Calculated volume per atom and density of crystals that contain hydrogen

VASP 6.6.1 calculations with BLYP+D3(BJ) gave the volume per atom and density of the 8 crystals that contain hydrogen in the table. The mean atomic mass is given by the formula rather than calculated.

```
crystal   structure  mean atomic mass (u)  volume per atom (Å³)  density (g/cm³)
LuH2       fluorite                 59.00                 10.12              9.7
Mn3SnH        Pm-3m                 56.91                 11.20              8.4
HfH3         I4/mmm                 45.38                  6.79             11.1
HfH3     Cu3Au type                 45.38                  7.10             10.6
LaH3          Fm-3m                 35.48                 10.41              5.7
VH        rock salt                 25.98                  7.14              6.0
TiH       rock salt                 24.44                  8.41              4.8
TiH2         I4/mmm                 16.63                  6.73              4.1
```

The density is highest for HfH3 (I4/mmm) (11.1 g/cm³) and lowest for TiH2 (4.1 g/cm³). In this table, a higher density usually comes with a higher mean atomic mass. Not every pair fits. Although the density of HfH3 (I4/mmm) is higher than that of LuH2 (11.1 g/cm³, 9.7 g/cm³), its mean atomic mass, 45.38 u, is lower than the 59.00 u of LuH2. LuH2 has the heavier atoms but is still the less dense of the two, because its atoms take up more room: 10.12 Å³ per atom against 6.79 Å³ for HfH3 (I4/mmm).